**Computed effective electron mass, density, effective hole mass and lattice parameter a across crystals of space group P3m1 that contain sulfur**

The table below lists effective electron mass, density, effective hole mass and lattice parameter a for 12 crystals of space group P3m1 that contain sulfur, all calculated with PBEsol in GPAW 26.7.0.

| crystal | electron mass (mₑ) | density (g/cm³) | hole mass (mₑ) | a (Å) |
|---|---|---|---|---|
| Mg3Zn3Se5S | 0.2 | 4.1 | 0.433 | 4.04 |
| Zn6TeSe4S | 0.1 | 5.3 | 0.252 | 4.00 |
| CaZn3SeS3 | 0.2 | 3.8 | 0.466 | 3.94 |
| Zn3Cd3Se5S | 0.1 | 5.4 | 0.247 | 4.09 |
| Cd4SeS3 | 0.1 | 5.1 | 0.288 | 4.16 |
| Mg8SeS7 | 0.2 | 2.2 | 0.710 | 4.03 |
| Mg2Cd2SeS3 | 0.2 | 3.8 | 0.465 | 4.12 |
| Cd3SeS2 | 0.1 | 5.2 | 0.273 | 4.17 |
| HgPbS2 | 0.2 | 6.6 | 0.636 | 4.19 |
| ZnCd3SeS3 | 0.1 | 5.0 | 0.314 | 4.06 |
| MgPb2SeS2 | 0.3 | 6.8 | 0.186 | 4.05 |
| MgHgS2 | 0.1 | 5.0 | 0.316 | 4.10 |

There is a tendency for density and effective hole mass to move in opposite directions: where the density is higher, the effective hole mass is usually smaller. An exception shows up with HgPbS2, whose density of 6.6 g/cm³ is higher than that of ZnCd3SeS3 (5.0 g/cm³). Its effective hole mass, 0.636 mₑ, is nonetheless larger than the 0.314 mₑ of ZnCd3SeS3. MgPb2SeS2 has the highest density here (6.8 g/cm³), and Mg8SeS7 the lowest (2.2 g/cm³).